Comparing longitudinal speed of sound and effective hole mass across crystals of two elements

For 10 crystals of two elements, the longitudinal speed of sound and effective hole mass were calculated with LDA. The calculations were done in SIESTA 5.4.2. The table shows the results. The mean atomic mass is not a calculated result. It follows directly from the chemical formula.

| crystal | longitudinal speed of sound (km/s) | mean atomic mass (u) | hole mass (mₑ) |
|---|---|---|---|
| WO3 (P6/mmm) | 7.4 | 57.96 | 1.77 |
| SnO2 (rutile) | 6.5 | 50.24 | 1.41 |
| ZnO (wurtzite) | 6.0 | 40.69 | 0.51 |
| MgSe (wurtzite) | 4.6 | 51.64 | 0.48 |
| ZnS (zinc blende) | 5.5 | 48.72 | 0.36 |
| Si3As4 (P-43m) | 5.2 | 54.85 | 0.32 |
| ZnSe (wurtzite) | 4.5 | 72.18 | 0.26 |
| AlAs (zinc blende) | 5.9 | 50.95 | 0.23 |
| ZnTe (wurtzite) | 3.7 | 96.49 | 0.22 |
| CdTe (zinc blende) | 3.3 | 120.00 | 0.14 |

Crystals with a higher longitudinal speed of sound tend to have a larger effective hole mass as well. This is a general trend and not a strict rule. The trend does not hold for AlAs and MgSe. AlAs has a longitudinal speed of sound of 5.9 km/s, while MgSe has 4.6 km/s. However, AlAs has an effective hole mass of 0.23 mₑ, which is smaller than the 0.48 mₑ of MgSe.